### Computed density of states near the Fermi level, defect formation energy and maximum shift of a host atom across point defects in crystals that contain cobalt

Calculations with r2SCAN in VASP 6.6.1 gave the density of states near the Fermi level, defect formation energy and maximum shift of a host atom shown here. The set covers 9 point defects in crystals that contain cobalt.

\begin{tabular}{lrrrrr}
\hline
crystal & crystal structure & defect & DOS within 0.4 eV of the Fermi level (states/eV per atom) & defect formation energy (eV) & max. shift of a host atom (Å) \\
\hline
Al3CoCuIr & P4mm & Cu vacancy, cell of 23 atoms & 0.257 & 0.58 & 0.07 \\
Co2NiS4 & spinel & Ni vacancy, cell of 27 atoms & 0.562 & 1.78 & 0.03 \\
FeCo & CsCl type & Co vacancy, cell of 31 atoms & 0.401 & 1.56 & 0.07 \\
Ti3Co3Si2Ge & P-62m & Ti vacancy, cell of 26 atoms & 0.657 & 3.14 & 0.39 \\
TaCo2Ru & P4/mmm & Co vacancy, cell of 31 atoms & 0.997 & 2.06 & 0.08 \\
Al5Co2 & P6\_3/mmc & Co interstitial, cell of 29 atoms & 0.356 & 0.87 & 0.13 \\
Al2CoRu & P4/mmm & Al-on-Co antisite, cell of 32 atoms & 0.462 & 0.82 & 0.12 \\
Co & fcc & Co interstitial, cell of 28 atoms & 0.803 & 5.32 & 0.96 \\
AlCo & CsCl type & Co vacancy, cell of 31 atoms & 0.363 & 1.37 & 0.06 \\
\hline
\end{tabular}

Top of the range in density of states near the Fermi level: the Co vacancy in TaCo2Ru, 0.997 states/eV per atom. Bottom: the Cu vacancy in Al3CoCuIr, 0.257 states/eV per atom. A higher density of states near the Fermi level usually goes with a higher defect formation energy in this table. The trend fails for the Al-on-Co antisite in Al2CoRu against the Co vacancy in AlCo. Density of states near the Fermi level: 0.462 states/eV per atom and 0.363 states/eV per atom. Defect formation energy: 0.82 eV and 1.37 eV. The defect formation energy of the Al-on-Co antisite in Al2CoRu is lower despite the higher density of states near the Fermi level. Among the 4 crystals that contain aluminium, the mean density of states near the Fermi level is 0.359 states/eV per atom. Among the others it is 0.684 states/eV per atom. The defects carry no charge. Atoms added or removed are exchanged with the pure elements.